### The minimum optical phonon frequency, maximum zone-centre phonon frequency without LO shift, volume per atom and formation energy of crystals of space group P-4m2

For 10 crystals of space group P-4m2 we have calculated the minimum optical phonon frequency, maximum zone-centre phonon frequency without LO shift, volume per atom and formation energy with MACE-MPA-0, using MACE, and the results are collected in the following table.

| crystal | min. optical phonon at Γ (cm⁻¹) | max. phonon at Γ, no LO shift (cm⁻¹) | volume per atom (Å³) | formation energy (eV/atom) |
|---|---|---|---|---|
| Cs2Sn2I3Cl3 | −132.4 | 196.5 | 42.84 | −1.30 |
| AlBSb2 | 80.8 | 407.7 | 23.76 | 0.22 |
| Al3CuP2Te2 | 48.6 | 378.0 | 24.18 | −0.45 |
| RbCaScN2 | −58.3 | 498.7 | 23.93 | −0.65 |
| NbAsO4 | −158.9 | 509.7 | 11.49 | −1.87 |
| Zr2NbGeO8 | −66.4 | 657.6 | 11.26 | −2.74 |
| MgFeTe2 | 55.3 | 246.1 | 31.36 | −0.27 |
| Al2CuAg2Ir | −42.1 | 290.0 | 18.24 | −0.09 |
| Cr3Ga2Fe3C2 | 88.4 | 550.4 | 11.20 | −0.06 |
| Ca2PbP2 | 78.1 | 234.5 | 26.93 | −0.69 |

We can see a general tendency here: where the minimum optical phonon frequency is higher, the formation energy is mostly higher as well. Ca2PbP2 is one case that doesn't fit. Its minimum optical phonon frequency of 78.1 cm⁻¹ is higher than the −42.1 cm⁻¹ of Al2CuAg2Ir. Its formation energy of −0.69 eV/atom is lower than the −0.09 eV/atom of Al2CuAg2Ir. The formation energy is highest for AlBSb2, where it reaches 0.22 eV/atom, and lowest for Zr2NbGeO8, where it comes to −2.74 eV/atom. A negative phonon frequency in this table is the conventional way of writing an imaginary one, so its presence indicates that the structure, as given, is not stable.